I calculated the volumes per atom of 10 crystals of space group Cm with PBE, using the unnamed plane-wave code, and collected the results in the table below. The mean atomic mass follows from the chemical formula alone, so it is not a computed result.

```
crystal	volume per atom (Å³)	mean atomic mass (u)
MnHgSe2	27.57	103.37
Hf5Nb	21.85	164.23
Ge2Sb2Te5	32.25	114.09
Ge2Pb2TeSe3	29.63	115.52
KSrAl2Au2	25.18	95.77
AlGaAsP	22.19	50.65
SiGeSnN4	10.75	39.35
Sr3CaLiGaAs4	27.22	67.93
Ta5NbN3	13.48	115.52
Cd5Te4S	34.09	110.45
```

Knowing the mean atomic mass of a crystal in this table tells little about its volume per atom. I find the largest volume per atom for Cd5Te4S (34.09 Å³) and the smallest volume per atom for SiGeSnN4 (10.75 Å³).